Calculated maximum atomic spin moment, change in volume per atom and distance to the site's neighbours of point defects in crystals that contain oxygen

The values below are calculated, not measured. They give the maximum atomic spin moment, change in volume per atom and distance to the site's neighbours of 12 point defects in crystals that contain oxygen, from r2SCAN runs in the unnamed plane-wave code.

```
crystal    crystal structure                      defect  max. spin moment of an atom (μB)  change in volume (%)  mean distance to neighbours (Å)
Li3AsO4               Pmn2_1  Cl-doped, cell of 32 atoms                              0.15                  5.93                           2.3213
Sr2SnO4                 Cmce   P-doped, cell of 28 atoms                              0.40                  5.85                           2.5170
Ta2O5                   Cmmm  As-doped, cell of 28 atoms                              0.38                  5.28                           2.4489
BaZrO3      cubic perovskite  As-doped, cell of 40 atoms                              0.42                  3.56                           2.4852
Ba2LaRuO6                R-3  Cl-doped, cell of 30 atoms                              1.75                  3.35                           2.4203
Al3GaO6                   Cm  Cd-doped, cell of 40 atoms                              0.38                  2.92                           2.0595
VO2                   rutile                     12.5% F                              1.15                  2.72                           2.1050
Na3VO4                 I-42m  Mo-doped, cell of 32 atoms                              0.37                  1.29                           1.8276
MgAl2O4                 Cmcm  Ni-doped, cell of 70 atoms                              0.87                  0.20                           1.9610
Nb2Cu3O8                 P-1   N-doped, cell of 26 atoms                              0.68                 -0.23                           1.9944
CaAl2O4               P2_1/m  Sc-doped, cell of 28 atoms                              0.60                 -1.04                           2.3849
ZnAlInO4                Imma  Ni-doped, cell of 28 atoms                              0.84                 -3.59                           1.9709
```

The distance to the site's neighbours ranges from 1.8276 Å for Mo-doped Na3VO4 to 2.5170 Å for P-doped Sr2SnO4. The distance to the site's neighbours and the change in volume per atom tend to rise together. A larger distance to the site's neighbours usually comes with a larger change in volume per atom. Among the departures from this tendency is As-doped BaZrO3. Its distance to the site's neighbours of 2.4852 Å exceeds the 2.3213 Å of Cl-doped Li3AsO4, whereas its change in volume per atom (3.56 %) is smaller than the 5.93 % found for Cl-doped Li3AsO4. A further case does not fit either. For Sc-doped CaAl2O4 the distance to the site's neighbours is 2.3849 Å, and for Cd-doped Al3GaO6 it is 2.0595 Å. The distance to the site's neighbours of Sc-doped CaAl2O4 is therefore larger. Its change in volume per atom, however, is smaller: -1.04 % for Sc-doped CaAl2O4 and 2.92 % for Cd-doped Al3GaO6.